The following table contains calculated values of the gap between filled and empty levels and maximum atomic spin moment for 8 point defects in crystals that contain oxygen. The calculations were performed in the unnamed code with DD-r2SCANH. The calculations were performed on structures that had been relaxed beforehand with r2SCAN.

\begin{tabular}{lrrrr}
\hline
crystal & crystal structure & defect & gap between filled and empty levels (eV) & max. spin moment of an atom (μB) \\
\hline
Al2O3 & Pbcn & Zn-doped, cell of 40 atoms & 2.01 & 0.37 \\
LiNbO3 & R3c & P-doped, cell of 40 atoms & 2.53 & 0.46 \\
AlBiO3 & R3c & Ti-doped, cell of 40 atoms & 3.34 & 0.78 \\
GeO2 & P3\_121 & Ni-doped, cell of 27 atoms & 2.72 & 2.24 \\
ZrSiO4 & I4\_1/amd & Cr-doped, cell of 48 atoms & 5.01 & 1.65 \\
MoO3 & P2\_1/c & P-doped, cell of 32 atoms & 2.47 & 0.60 \\
ZnO & wurtzite & Co-doped, cell of 48 atoms & 2.87 & 2.62 \\
LaGaSe2O & Pca2\_1 & Ge-doped, cell of 40 atoms & 1.19 & 0.18 \\
\hline
\end{tabular}

- As a rule, though not without exceptions, the crystals with the larger gap between filled and empty levels are also those with the larger maximum atomic spin moment.
- The tendency is not followed by Ti-doped AlBiO3 and Ni-doped GeO2. Here Ti-doped AlBiO3 has the larger gap between filled and empty levels, 3.34 eV compared with 2.72 eV, while its maximum atomic spin moment of 0.78 μB is smaller than the value of 2.24 μB for Ni-doped GeO2.
- Of the crystals in the table, Co-doped ZnO has the largest maximum atomic spin moment, at 2.62 μB, and Ge-doped LaGaSe2O has the smallest, at 0.18 μB.